Substitution energy, change in volume per atom and maximum atomic spin moment were calculated for 6 point defects in crystals that contain titanium with r2SCAN in the unnamed code and are collected below.

<table>
<tr><th>crystal</th><th>crystal structure</th><th>defect</th><th>substitution energy (eV)</th><th>change in volume (%)</th><th>max. spin moment of an atom (μB)</th></tr>
<tr><td>SrTiO3</td><td>I4/mcm</td><td>Si-doped, cell of 40 atoms</td><td>10.9</td><td>5.6</td><td>0.645</td></tr>
<tr><td>TiV3O8</td><td>Cmmm</td><td>N-doped, cell of 24 atoms</td><td>3.2</td><td>2.7</td><td>0.996</td></tr>
<tr><td>Ti2FeCuO6</td><td>R3</td><td>Ta-doped, cell of 40 atoms</td><td>0.5</td><td>1.6</td><td>3.805</td></tr>
<tr><td>TiNiO3</td><td>R-3</td><td>F-doped, cell of 40 atoms</td><td>0.2</td><td>0.7</td><td>1.642</td></tr>
<tr><td>Ti2O3</td><td>R-3c</td><td>Mn-doped, cell of 40 atoms</td><td>1.9</td><td>0.3</td><td>4.098</td></tr>
<tr><td>PbTiO3</td><td>P4mm</td><td>Sc-doped, cell of 40 atoms</td><td>-3.8</td><td>-0.4</td><td>0.157</td></tr>
</table>

Range of change in volume per atom: from -0.4 % for Sc-doped PbTiO3 to 5.6 % for Si-doped SrTiO3. In most rows a larger change in volume per atom goes with a higher substitution energy. Ta-doped Ti2FeCuO6 vs Mn-doped Ti2O3: the change in volume per atom of Ta-doped Ti2FeCuO6 is larger (1.6 % vs 0.3 %), its substitution energy lower (0.5 eV vs 1.9 eV). Contrary to the trend.

Reference for the defect energies is the pure elements, with which atoms are exchanged. All defects are neutral.